Surface energy, electron affinity and minimum direct gap of films that contain phosphorus

The following table gives surface energy, electron affinity and minimum direct gap for 11 films that contain phosphorus, as calculated by VASP 6.6.1 at the PBEsol level.

```
crystal          crystal structure    film  surface energy (J/m²)  electron affinity (eV)  minimum direct gap (eV)
SrZn2P2(11-20)               P-3m1   8.1 Å                  0.754                   2.697                      1.2
Mg2Be4P3N(010)                  Cm   7.0 Å                  0.652                   3.469                      1.5
In2TlP3(11-20)                P3m1   4.2 Å                  0.499                   3.740                      1.6
AlIn4Sb2P3(010)                 Cm   4.3 Å                  0.477                   3.804                      1.5
Al2In2As3P(010)                 Cm   8.2 Å                  0.671                   4.107                      1.4
In6AsP5(010)                    Cm  12.5 Å                  0.683                   4.159                      0.9
AlBP2(11-20)                  P3m1  13.9 Å                  0.541                   4.182                      0.7
GaIn3P4(11-20)                 R3m  10.2 Å                  0.671                   4.229                      1.2
Al2B3P5(010)                    Cm   6.8 Å                  1.123                   4.788                      0.8
Al3AsP2(11-20)                P3m1   5.9 Å                  0.971                   5.213                      0.4
Al2InP3(010)                  Imm2   5.9 Å                  1.014                   5.221                      0.7
```

The data show a general tendency for electron affinity to fall as minimum direct gap rises. AlIn4Sb2P3(010) and SrZn2P2(11-20) do not follow this tendency. The minimum direct gap of AlIn4Sb2P3(010) is larger (1.5 eV vs. 1.2 eV), yet its electron affinity is larger than that of SrZn2P2(11-20) (3.804 eV vs. 2.697 eV). Mean minimum direct gap: 0.9 eV for the 6 crystals that contain aluminium, 1.3 eV for the rest.